This table brings together 9 sheets that contain iron and their mean nearest-neighbour distance and net spin moment per atom. The numbers come from rVV10 calculations run in the unnamed code.

| crystal | form | mean nearest-neighbour distance (Å) | net moment per atom (μB) |
|---|---|---|---|
| FeI2 | 2 layers | 2.8461 | 1.33 |
| FeNiI4 | single layer | 2.7883 | 1.00 |
| CdFeBr4 | single layer | 2.6922 | 0.67 |
| FeBr2 | 4 layers | 2.6391 | 1.33 |
| MnFeP2Te6 | 2 layers | 2.5379 | 0.27 |
| MnFeCl4 | 2 layers | 2.5087 | 1.50 |
| FeCl3 | 3 layers | 2.4074 | 1.25 |
| MnFePBr | 4 layers | 2.3427 | 0.98 |
| FeClO | 3 layers | 2.0620 | 1.34 |

We looked for a connection between the net spin moment per atom and the mean nearest-neighbour distance in these data, but there is no clear one. FeBr2 and FeClO have nearly the same net spin moment per atom (1.33 μB and 1.34 μB), but their mean nearest-neighbour distance differs clearly (2.6391 Å against 2.0620 Å). Looking down the mean nearest-neighbour distance column, the largest value belongs to FeI2 (2.8461 Å) and the smallest to FeClO (2.0620 Å).